### Films with (100) faces: computed density of states near the Fermi level and maximum atomic spin moment

This table holds 17 films with (100) faces. Its columns give the density of states near the Fermi level and maximum atomic spin moment. All values came from PBEsol calculations in the unnamed code.

| crystal | crystal structure | film | DOS within 0.2 eV of the Fermi level (states/eV per atom) | max. spin moment of an atom (μB) |
|---|---|---|---|---|
| Sr2FeCuSO3(100) | P4/nmm | 5.8 Å | 0.3 | 3.413 |
| Fe5Ni2(100) | C2/m | 4.1 Å | 1.2 | 2.709 |
| YMnAl(100) | P4/nmm | 8.4 Å | 0.9 | 2.493 |
| Fe2B(100) | I4/mcm | 10.0 Å | 0.9 | 2.439 |
| CoNiCu(100) | I4mm | 6.2 Å | 1.1 | 1.852 |
| Co6Ru(100) | C2/m | 11.7 Å | 1.5 | 1.733 |
| CoCu2(100) | C2/m | 12.2 Å | 1.0 | 1.597 |
| FeMoSi2(100) | P2_1 | 9.3 Å | 0.8 | 1.494 |
| V2SeO3(100) | – | 9 Å, Se at the surface | 0.4 | 1.075 |
| VO2(100) | Pnma | 4.6 Å | 0.4 | 0.830 |
| Ni5Pd(100) | C2/m | 15.1 Å | 1.7 | 0.815 |
| Ni3PdPt2(100) | – | 8 Å, Pt at the surface | 1.5 | 0.802 |
| ThCo2As2(100) | P4/nmm | 6.2 Å | 0.9 | 0.234 |
| ThCo2Sn2(100) | P4/nmm | 8.8 Å | 0.9 | 0.000 |
| CaCo2P2(100) | I4/mmm | 5.7 Å | 0.5 | 0.000 |
| ThCo2Si2(100) | I4/mmm | 6.0 Å | 0.9 | 0.000 |
| CaRuO3(100) | Pnma | 5.5 Å | 0.7 | 0.000 |

In these crystals, the density of states near the Fermi level did not follow the maximum atomic spin moment in any clear way.